Comparing work function and density of states near the Fermi level across films with (0001) faces

This table gives calculated work function and density of states near the Fermi level for 13 films with (0001) faces. All values come from r2SCAN calculations that we run in VASP 6.6.1. We first relax all structures with PBEsol and then carry out the calculations on them.

```
crystal        crystal structure                     film  work function (eV)  DOS within 0.2 eV of the Fermi level (states/eV per atom)
Mg3Sn(0001)                    –  10 Å, Mg at the surface                3.67                                                       0.37
TaCo3(0001)                 R-3m                   10.3 Å                4.86                                                       0.47
Li(0001)                       –  15 Å, Li at the surface                3.32                                                       0.48
VWSi4(0001)                    –    8 Å, W at the surface                4.37                                                       0.49
SnPb3(0001)             P6_3/mmc                   11.3 Å                3.96                                                       0.50
NbVSi4(0001)                   –    9 Å, V at the surface                4.13                                                       0.64
TiNbSi4(0001)                  –   9 Å, Ti at the surface                3.86                                                       0.68
NbSi2(0001)               P6_422                    8.8 Å                3.98                                                       0.71
Mo2As2O(0001)               R-3m                    6.3 Å                4.84                                                       0.96
CoNi2(0001)                    –  12 Å, Ni at the surface                4.72                                                       0.96
Ni3S2(0001)                  R32                    4.7 Å                5.38                                                       1.16
La(0001)                P6_3/mmc                    8.8 Å                3.25                                                       1.70
Lu(0001)                       –  13 Å, Lu at the surface                3.45                                                       2.18
```

The density of states near the Fermi level does not follow the work function in any clear way here. Of all the crystals here, Lu(0001) shows the highest density of states near the Fermi level, at 2.18 states/eV per atom, while Mg3Sn(0001) shows the lowest density of states near the Fermi level, at 0.37 states/eV per atom.